Calculated band gaps for crystals of two elements

This table contains calculated values of the band gaps for 12 crystals of two elements. The calculations were made with revPBE+D3(BJ) in Quantum ESPRESSO 7.5. The calculations were based on structures previously relaxed with PBE. Mean atomic masses are taken from the chemical formula and are not results of the calculations.

| crystal | mean atomic mass (u) | band gap (eV) |
|---|---|---|
| LaC2 (I4/mmm) | 54 | 0.000 |
| BaTe (rock salt) | 132 | 1.717 |
| CdS (rock salt) | 72 | 0.363 |
| HgSb4 (P2_1/c) | 138 | 0.270 |
| InN (zinc blende) | 64 | 0.000 |
| InP (zinc blende) | 73 | 0.529 |
| CdF2 (fluorite) | 50 | 3.038 |
| SiC (WC type) | 20 | 0.000 |
| CdS (zinc blende) | 72 | 1.190 |
| Lu2O3 (R-3c) | 80 | 4.759 |
| CdSb4 (P2_1/c) | 120 | 0.000 |
| CuAu (P4/mmm) | 130 | 0.000 |

The band gap and the mean atomic mass do not appear to be related in any clear way here.